The table lists the minimum direct gaps of 14 crystals that contain cadmium, calculated with HSE06@PBE in GPAW 26.7.0. The geometries were taken from a prior relaxation with PBEsol. Unlike the other columns, the mean atomic mass requires no calculation beyond the formula.

\begin{tabular}{lrr}
\hline
crystal & minimum direct gap (eV) & mean atomic mass (u) \\
\hline
ZnAl4CdO8 (F-43m) & 4.95 & 30 \\
Nb2Cd2O7 (Fd-3m) & 4.07 & 48 \\
Mg3Cd3SeS5 (Cm) & 2.86 & 54 \\
MgCd2S3 (P3m1) & 2.55 & 58 \\
Zn5CdO6 (R3) & 2.17 & 45 \\
CaCdAsI (Pmm2) & 2.05 & 89 \\
Mg2Cd2TeSe3 (P3m1) & 1.75 & 80 \\
ZnCdSe2 (P6\_3mc) & 1.61 & 84 \\
ZnCdSi2Se6 (R3) & 1.30 & 71 \\
Cd6Te3Se2S (Pm) & 1.18 & 104 \\
Cd4Hg2SeS5 (P3m1) & 1.13 & 91 \\
CdTe2 (Pa-3) & 1.11 & 123 \\
Cd3HgTe4 (P-43m) & 1.06 & 131 \\
Cd3HgSe4 (P-43m) & 0.97 & 107 \\
\hline
\end{tabular}

Of the crystals listed, ZnAl4CdO8 has the largest minimum direct gap (4.95 eV) and Cd3HgSe4 the smallest (0.97 eV). Crystals with a larger minimum direct gap tend to have a lower mean atomic mass. A deviation: CaCdAsI has minimum direct gap 2.05 eV and mean atomic mass 89 u, while ZnCdSi2Se6 has minimum direct gap 1.30 eV and mean atomic mass 71 u. Although the minimum direct gap of CaCdAsI is larger, its mean atomic mass is higher. The tendency also fails for Mg3Cd3SeS5 relative to Zn5CdO6. With a larger minimum direct gap (2.86 eV against 2.17 eV), Mg3Cd3SeS5 has a mean atomic mass of 54 u, which is higher than the 45 u of Zn5CdO6. Averaged over the 3 crystals that contain oxygen, the minimum direct gap is 3.73 eV. The average over the others is 1.60 eV.

These results do not establish that every crystal listed can be made. Some of the crystals exist only on paper.